We take 12 crystals that contain silver and compare their volume per atom and density, calculated with r2SCAN using the unnamed code. The formula alone gives the mean atomic mass. It does not depend on the calculations.

```
crystal     structure  mean atomic mass (u)  volume per atom (Å³)  density (g/cm³)
AlAg7           Fm-3m                 97.76                 16.99              9.6
Al2AgAu            Pm                 89.70                 17.03              8.7
AgSb           P4/mmm                114.81                 22.57              8.4
CuAgSn           R-3m                 96.71                 19.28              8.3
LiAg2Sn       Heusler                 85.35                 18.13              7.8
CuAgSn3          P3m1                105.51                 22.86              7.7
Ag2HN             R3m                 57.69                 13.26              7.2
Ti2CuAg          P4mm                 66.79                 15.47              7.2
AlAg            P2_13                 67.43                 16.63              6.7
AlNi2AgTe4      I-42m                 95.33                 26.46              6.0
AgSnBO4           I-4                 43.06                 13.35              5.4
AgSbS            Pnma                 87.23                 27.16              5.3
```

The volume per atom spans from Ag2HN, at 13.26 Å³, to AgSbS, at 27.16 Å³. As the volume per atom goes up, the mean atomic mass mostly goes up with it. The trend fails for AgSbS and AlAg7. AgSbS leads in volume per atom, 27.16 Å³ to 16.99 Å³, and yet its mean atomic mass of 87.23 u is lower than the 97.76 u of AlAg7.